## Calculated ionisation energy, electron affinity and band gap, films with (11-20) faces that contain nitrogen

Below: ionisation energy, electron affinity and band gap for 7 films with (11-20) faces that contain nitrogen, as calculated with HSE06 in VASP. The crystal structures had been relaxed with PBEsol before these calculations.

```
crystal              crystal structure                    film  ionisation energy (eV)  electron affinity (eV)  band gap (eV)
Sc5Al3In2N10(11-20)                  –  8 Å, In at the surface                    4.18                     3.0           1.21
YScAlN3(11-20)                    P3m1                   4.8 Å                    3.85                     2.4           1.46
GaAlN2(11-20)                     P3m1                   9.4 Å                    6.62                     3.0           3.61
ScGaN2(11-20)                     P3m1                   5.0 Å                    5.07                     2.5           2.61
MgGeN2(11-20)                     P3m1                   8.0 Å                    5.71                     3.7           1.97
Al5Ga2In3N10(11-20)                  –  8 Å, Ga at the surface                    6.34                     3.9           2.47
In20As3P15N2(11-20)                  –  10 Å, N at the surface                    5.48                     4.0           1.47
```

The band gap was largest for GaAlN2(11-20) (3.61 eV) and smallest for Sc5Al3In2N10(11-20) (1.21 eV). The table showed a tendency for the ionisation energy to be higher in crystals whose band gap was larger. Against this tendency, the ionisation energy of ScGaN2(11-20) (5.07 eV) was lower than that of MgGeN2(11-20) (5.71 eV), even though ScGaN2(11-20) had the larger band gap (2.61 eV against 1.97 eV). The band gap of YScAlN3(11-20) (1.46 eV) was close to that of In20As3P15N2(11-20) (1.47 eV). Their ionisation energy still differed clearly, at 3.85 eV against 5.48 eV.